The table below gives the calculated Debye temperature and shear modulus of 9 crystals that contain platinum, obtained with PET-OMAD-S in UPET. Note on the columns: the mean atomic mass is taken from the formula, not calculated.

```
crystal             mean atomic mass (u)  elastic Debye temperature (K)  shear modulus (GPa)
Al3PtRh2 (Cmmm)                       80                            415                   87
PdPt3Si4 (Pm)                        100                            326                   65
Pt4Si3Ge (Pmc2_1)                    117                            294                   60
TaPtSi2 (P4/mmm)                     108                            292                   56
Pt3Ir (Cu3Au type)                   194                            291                  100
GaPt (P2_13)                         132                            260                   54
Pt4SiGe (C2/m)                       147                            249                   53
Cs2PtS2 (Immm)                       105                            184                   18
Ag3PtSn4 (P2/m)                      124                            179                   21
```

The Debye temperature generally follows the shear modulus: where one is higher, the other is usually higher. The tendency does not hold for Pt3Ir against PdPt3Si4: the shear modulus is higher for Pt3Ir (100 GPa against 65 GPa), whereas its Debye temperature is lower (291 K against 326 K). At the top end, Al3PtRh2 reaches a Debye temperature of 415 K, and at the bottom end Ag3PtSn4 has 179 K.